Band gaps for crystals of space group Pm

The table below lists the band gaps of 7 crystals of space group Pm, calculated with PBE0@PBE in GPAW. Structural relaxation preceded the calculations and was done with rev-vdW-DF2. The column of mean atomic mass derives from the chemical formula rather than from the calculations.

| crystal | mean atomic mass (u) | band gap (eV) |
|---|---|---|
| GePbSeS | 98 | 1.19 |
| Ge3SnTe2Se2 | 94 | 1.17 |
| Ge5Sn3TeSe7 | 87 | 1.64 |
| Ge2Sn2TeSeS2 | 82 | 1.30 |
| Ge3SnSe3S | 76 | 1.54 |
| Ge3SnSe2S2 | 70 | 1.84 |
| Zn3SnS4 | 55 | 3.01 |

Where the band gap is larger, the mean atomic mass is in most cases lower. One case against the tendency: GePbSeS, with a larger band gap than Ge3SnTe2Se2 (1.19 eV against 1.17 eV), has a mean atomic mass of 98 u, which is higher than the 94 u of Ge3SnTe2Se2. At 3.01 eV, the band gap of Zn3SnS4 is the largest in the table, while Ge3SnTe2Se2 has the smallest, 1.17 eV.

These results say nothing about whether each crystal can be made. Several exist only on paper.